# Table of maximum shift of a host atom, outward shift of the neighbours and defect formation energy for point defects in crystals that contain arsenic

For 6 point defects in crystals that contain arsenic, the maximum shift of a host atom, outward shift of the neighbours and defect formation energy given here were calculated with PBEsol, using CP2K.

```
crystal      crystal structure                                               defect  max. shift of a host atom (Å)  mean outward shift of neighbours (Å)  defect formation energy (eV)
Al2GaAs3                 I-4m2                  Al-on-Ga antisite, cell of 30 atoms                           0.00                                  0.00                          -0.3
KSnAs                   P6_3mc                          K vacancy, cell of 23 atoms                           0.06                                 -0.01                           1.7
Al3Ga2InAs6                 Cm    In-on-Al antisite (site 3 of 3), cell of 24 atoms                           0.16                                  0.12                           0.6
Al6GaAs6P                   Cm           Al vacancy (site 6 of 6), cell of 27 atoms                           0.30                                 -0.20                           4.1
Sr2Sc2As2C               P-6m2                          C vacancy, cell of 27 atoms                           0.31                                  0.31                          -0.5
GaIn2AsP2                 P3m1  P vacancy (next to 3 Ga and 1 In), cell of 23 atoms                           1.09                                 -0.21                           2.4
```

The outward shift of the neighbours is largest for the C vacancy in Sr2Sc2As2C and smallest for the P vacancy in GaIn2AsP2, with values of 0.31 Å and -0.21 Å. As a rule, though with some exceptions, the crystals with the higher defect formation energies have the smaller outward shifts of the neighbours. The In-on-Al antisite in Al3Ga2InAs6 goes against this trend. Its defect formation energy is higher than that of the Al-on-Ga antisite in Al2GaAs3, 0.6 eV against -0.3 eV. Yet its outward shift of the neighbours is larger, 0.12 Å against 0.00 Å.